# Computed ionisation energy, electron affinity and band gap of films that contain phosphorus

Listed are 14 films that contain phosphorus with their ionisation energy, electron affinity and band gap, all calculated with PBE+D3(BJ) as implemented in GPAW. The geometries were relaxed with PBEsol prior to these calculations.

| crystal | crystal structure | film | ionisation energy (eV) | electron affinity (eV) | band gap (eV) |
|---|---|---|---|---|---|
| NaPF6(001) | Fm-3m | 3.9 Å | 9.10 | 2.02 | 7.1 |
| Al2PN(11-20) | R3m | 3.5 Å | 5.89 | 3.21 | 2.7 |
| Ga3SbAsP(11-20) | P3m1 | 4.1 Å | 5.04 | 3.47 | 1.6 |
| GaP(110) | zinc blende | 3.9 Å | 5.49 | 3.58 | 1.9 |
| Al3GaP4(010) | Cm | 7.7 Å | 5.70 | 3.78 | 1.9 |
| GaAlP2(11-20) | P3m1 | 7.7 Å | 5.63 | 3.79 | 1.8 |
| AlGaInP3(010) | Imm2 | 4.0 Å | 5.51 | 3.79 | 1.7 |
| AlGaSbP(11-20) | P3m1 | 4.1 Å | 5.44 | 3.85 | 1.6 |
| AlIn2P3(010) | Imm2 | 12.2 Å | 5.21 | 3.87 | 1.3 |
| Sb2PClO(100) | P4/nmm | 7.8 Å | 4.52 | 3.98 | 0.5 |
| GaTlAsP(11-20) | R3m | 6.2 Å | 5.03 | 4.57 | 0.5 |
| AlGa2P2N(11-20) | P3m1 | 5.5 Å | 5.28 | 4.68 | 0.6 |
| GaIn2P3(100) | I-4m2 | 6.1 Å | 5.16 | 4.74 | 0.4 |
| Al4AsP3(010) | Cm | 5.9 Å | 5.51 | 5.16 | 0.3 |

Where the band gap is larger, the electron affinity is mostly smaller. The tendency does not hold for GaAlP2(11-20) and Ga3SbAsP(11-20). With a larger band gap (1.8 eV against 1.6 eV), GaAlP2(11-20) still has a larger electron affinity (3.79 eV against 3.47 eV). The band gaps span 0.3 eV (Al4AsP3(010)) to 7.1 eV (NaPF6(001)).